**Computed minimum direct gap and electron affinity of films with (110) faces**

The table below contains 9 films with (110) faces. For each of them it gives the minimum direct gap and electron affinity, which were calculated with PBE using GPAW. All crystal structures in this set come from an earlier relaxation with PBEsol.

| crystal | crystal structure | film | minimum direct gap (eV) | electron affinity (eV) |
|---|---|---|---|---|
| CsI(110) | CsCl type | 15.9 Å | 3.52 | 1.404 |
| Li2GeO3(110) | Cmc2_1 | 14.3 Å | 3.54 | 2.487 |
| MgCdS2(110) | P4/mmm | 10.6 Å | 1.47 | 4.382 |
| HfTiO4(110) | Pmc2_1 | 3.6 Å | 3.72 | 3.604 |
| PtI2(110) | P2_1/c | 10.3 Å | 0.60 | 4.701 |
| CdTe(110) | zinc blende | 6.9 Å | 1.61 | 3.586 |
| Cs2TiBr2Cl4(110) | Imm2 | 18.0 Å | 1.79 | 4.331 |
| NaC(110) | I4_1/acd | 9.5 Å | 3.36 | 1.542 |
| MgCdSe2(110) | I-42d | 8.5 Å | 2.09 | 3.979 |

There is a tendency, with some exceptions, for the minimum direct gap to be smaller in crystals where the electron affinity is larger. Compare HfTiO4(110) with NaC(110). Although HfTiO4(110) has the larger electron affinity (3.604 eV, against 1.542 eV for NaC(110)), its minimum direct gap of 3.72 eV is larger than the 3.36 eV of NaC(110). PtI2(110) has the largest electron affinity in this set, 4.701 eV, while CsI(110) has the smallest, 1.404 eV. The electron affinity hardly separates HfTiO4(110) (3.604 eV) from CdTe(110) (3.586 eV), whereas the minimum direct gap does: 3.72 eV for HfTiO4(110) and 1.61 eV for CdTe(110).